Calculated maximum shift of a host atom, outward shift of the neighbours and maximum atomic spin moment of point defects in crystals that contain tantalum

For each of 6 point defects in crystals that contain tantalum, the file records the maximum shift of a host atom, outward shift of the neighbours and maximum atomic spin moment as calculated with PBE using GPAW 26.7.0.

| crystal | crystal structure | defect | max. shift of a host atom (Å) | mean outward shift of neighbours (Å) | max. spin moment of an atom (μB) |
|---|---|---|---|---|---|
| ScTaO4 | Cmmm | Sc vacancy, cell of 23 atoms | 0.507 | 0.13 | 0.4 |
| YTaO4 | P2/c | Y-on-Ta antisite, cell of 24 atoms | 0.364 | 0.20 | 0.3 |
| TaNbV2O10 | Pm | O vacancy (site 8 of 8), cell of 27 atoms | 0.358 | 0.33 | 1.1 |
| Ta4MnS8 | P6_3/mmc | Ta vacancy (site 2 of 2), cell of 25 atoms | 0.191 | 0.08 | 3.7 |
| YTaSi2O8 | I-4m2 | Si vacancy (site 2 of 2), cell of 35 atoms | 0.162 | 0.13 | 0.4 |
| TaCu3Se4 | P-43m | Cu-on-Ta antisite, cell of 32 atoms | 0.060 | -0.04 | 0.2 |

Of the crystals listed, the Cu-on-Ta antisite in TaCu3Se4 has the smallest maximum atomic spin moment (0.2 μB) and the Ta vacancy in Ta4MnS8 the largest (3.7 μB). Within this table, maximum atomic spin moment and outward shift of the neighbours show no clear relationship.